The table lists the Debye temperature, density, elastic constant C11 and volume per atom of 7 elemental crystals. All values were calculated with WC in GPAW.

```
crystal       elastic Debye temperature (K)  density (g/cm³)  C11 (GPa)  volume per atom (Å³)
C (diamond)                         2228.53            3.550       1074                 5.618
Ir (fcc)                             441.90           22.568        630                14.143
W (bcc)                              375.59           19.351        542                15.776
Pd (fcc)                             296.31           12.014        240                14.709
Si (diamond)                         624.69            2.321        157                20.096
Ge (diamond)                         343.67            5.242        114                23.009
Sn (diamond)                         199.30            5.666         63                34.790
```

- The elastic constant C11 ranges from 63 GPa for Sn to 1074 GPa for C.
- The volume per atom and the elastic constant C11 tend to move in opposite directions. A larger volume per atom usually goes with a lower elastic constant C11.
- W and Pd break the pattern. The volume per atom is 15.776 Å³ for W and 14.709 Å³ for Pd. The elastic constant C11 is 542 GPa for W and 240 GPa for Pd, so that of W is higher.